### Electron affinity, mean nearest-neighbour distance and band gap of films that contain magnesium

Each row holds one of 10 films that contain magnesium, together with its electron affinity, mean nearest-neighbour distance and band gap. The values come from r2SCAN calculations run in VASP.

| crystal | crystal structure | film | electron affinity (eV) | mean nearest-neighbour distance (Å) | band gap (eV) |
|---|---|---|---|---|---|
| MgTe(10-10) | wurtzite | 15.8 Å | 3.01 | 2.7537 | 3.06 |
| MgGeO2(001) | Pnma | 5.0 Å | 2.89 | 1.8773 | 3.34 |
| Mg3SnPb2Se6(010) | C2/m | 12.4 Å | 3.26 | 2.6768 | 1.16 |
| MgGeP2(110) | I-42d | 8.2 Å | 4.34 | 2.3348 | 1.25 |
| MgHg2S3(11-20) | P3m1 | 8.2 Å | 4.43 | 2.4453 | 1.68 |
| Mg2Ge3O8(100) | C2/m | 9.7 Å | 1.68 | 1.8833 | 3.96 |
| MgCd2S3(100) | Pmn2_1 | 8.2 Å | 3.82 | 2.4408 | 2.62 |
| MgCdSe2(11-20) | R3m | 10.8 Å | 3.86 | 2.5564 | 2.34 |
| MgHg2Te2S(11-20) | P3m1 | 6.7 Å | 4.19 | 2.6026 | 1.37 |
| MgHg2Te3(100) | I-4m2 | 4.6 Å | 3.74 | 2.7535 | 1.75 |

At the top end of the electron affinity range stands MgHg2S3(11-20) with 4.43 eV. The bottom end is Mg2Ge3O8(100) with 1.68 eV. A larger electron affinity usually comes with a smaller band gap in this table, with some exceptions. One exception is MgHg2S3(11-20): its electron affinity is larger than that of Mg3SnPb2Se6(010) (4.43 eV against 3.26 eV), yet its band gap is larger, at 1.68 eV against 1.16 eV.